The table lists maximum atomic spin moment and maximum gap near the Fermi level for 13 point defects in crystals that contain cadmium. All values were calculated with PBE in Quantum ESPRESSO.

| crystal | crystal structure | defect | max. spin moment of an atom (μB) | max. gap near the Fermi level (eV) |
|---|---|---|---|---|
| MgCdC2O6 | R-3 | Al-doped, cell of 40 atoms | 0.1 | 3.1 |
| CdF2 | fluorite | F interstitial, cell of 25 atoms | 0.4 | 2.8 |
| Ga2CdS4 | I-4 | Ga vacancy (site 2 of 2), cell of 34 atoms | 0.4 | 1.6 |
| ScInCdO4 | R3m | Cd vacancy, cell of 27 atoms | 0.5 | 1.4 |
| Ga2CdO4 | spinel | Zn-doped, cell of 28 atoms | 0.1 | 1.2 |
| In2CdS4 | spinel | Cd vacancy, cell of 27 atoms | 0.2 | 1.1 |
| V2Cd2O7 | C2/m | P-doped, cell of 33 atoms | 0.3 | 1.0 |
| CdS | wurtzite | Mn-doped, cell of 36 atoms | 4.1 | 0.8 |
| ZnIn4CdO8 | F-43m | Zn-on-In antisite, cell of 28 atoms | 0.1 | 0.7 |
| MgCd2O3 | P-3m1 | Cd vacancy, cell of 23 atoms | 0.3 | 0.7 |
| MgCdSn2O6 | R3 | Ag-doped, cell of 40 atoms | 0.4 | 0.5 |
| In2CdSe4 | P-42m | Cd vacancy, cell of 27 atoms | 0.3 | 0.4 |
| MgZn2CdO4 | P3m1 | N-doped, cell of 32 atoms | 0.4 | 0.4 |

No clear pattern links the maximum gap near the Fermi level to the maximum atomic spin moment in this set.